## Density of states near the Fermi level and lattice parameter a in a set of crystals of space group R-3m that contain nitrogen

Each row is one of 10 crystals of space group R-3m that contain nitrogen. The density of states near the Fermi level and lattice parameter a come from calculations with PBEsol. The program was Quantum ESPRESSO.

```
crystal	DOS within 0.2 eV of the Fermi level (states/eV per atom)	a (Å)
GaBiN2	0.08	3.293
Zr2Ti2C3N	0.25	3.162
Sc2Nb2CN3	0.33	3.152
Hf4TiN5	0.32	3.149
Hf3TiN4	0.31	3.139
ZrTaNb2N4	0.39	3.126
Ta5CN4	0.37	3.108
ZrTi4N5	0.40	3.021
Ti4CN3	0.36	2.988
TiMo4N5	0.60	2.897
```

- TiMo4N5 has the highest density of states near the Fermi level in the table, at 0.60 states/eV per atom. GaBiN2 has the lowest density of states near the Fermi level, at 0.08 states/eV per atom.
- On the whole, a crystal with a larger lattice parameter a has a lower density of states near the Fermi level. This is a tendency, not a law.
- Compare Sc2Nb2CN3 and Hf3TiN4. Sc2Nb2CN3 has the larger lattice parameter a, 3.152 Å against 3.139 Å. But its density of states near the Fermi level, 0.33 states/eV per atom, is higher than the 0.31 states/eV per atom of Hf3TiN4.